This table holds calculated effective hole mass, formation energy and effective electron mass for 21 crystals that contain germanium. The method was r2SCAN+D3(BJ), run in the unnamed plane-wave code. One column is different: the mean atomic mass is taken from the formula, not from the calculations.

```
crystal        structure  hole mass (mₑ)  mean atomic mass (u)  formation energy (eV/atom)  electron mass (mₑ)
ZrGeO4          I4_1/amd           2.551                  38.0                       −2.82                0.67
SiGeS4              Pccm           1.760                  38.2                       −0.63                0.84
HfGeO4              Cmmm           1.713                  52.5                       −2.75                0.37
SiGeS4              Pbcm           1.650                  38.2                       −0.63                0.88
Hf2SiGeO8            I-4           1.479                  48.8                       −3.15                1.52
SiGeSn2O8            P-1           1.448                  38.8                       −2.10                0.27
SiGe2SnO8            P-1           1.347                  35.0                       −2.09                0.29
Si3GeO8             C2/m           1.258                  23.7                       −2.66                0.47
SiGe3S8            I-42m           1.000                  41.9                       −0.53                0.34
SiGeS4            I4_1/a           0.939                  38.2                       −0.62                0.39
Si3GeS8            I-42m           0.919                  34.4                       −0.70                0.58
Hf2GeN4            I-42d           0.865                  69.4                       −1.25                0.53
Lu2GeTe            I-42d           0.606                 137.5                       −0.69                0.85
Mg2SiGeSe6            R3           0.521                  62.3                       −0.67                0.36
GeSnSe2S2           P3m1           0.484                  68.9                       −0.35                0.37
Zn2SiGeSe6            R3           0.348                  70.5                       −0.39                0.10
Al2Ga2GeSb2Te         C2           0.244                  79.6                       −0.22                0.17
BeCu2GeTeSe3          P1           0.230                  71.7                       −0.36                0.25
ZnGeP2             I-42d           0.212                  50.0                       −0.28                0.35
Al3GaGeSb2Te          Cm           0.204                  74.3                       −0.23                0.16
Zn2GeSnAs4           I-4           0.092                  77.7                       −0.23                0.04
```

The highest formation energy belongs to Al2Ga2GeSb2Te, with −0.22 eV/atom. The lowest formation energy belongs to Hf2SiGeO8, with −3.15 eV/atom. Here formation energy and effective hole mass mostly move in opposite directions. A higher formation energy usually comes with a smaller effective hole mass.

SiGeS4 (Pccm) is an exception. Its formation energy is higher than that of Si3GeO8 (−0.63 eV/atom against −2.66 eV/atom). Yet its effective hole mass is larger: 1.760 mₑ against 1.258 mₑ. For the 6 crystals that contain oxygen, the formation energy averages −2.59 eV/atom. For all the others it averages −0.52 eV/atom.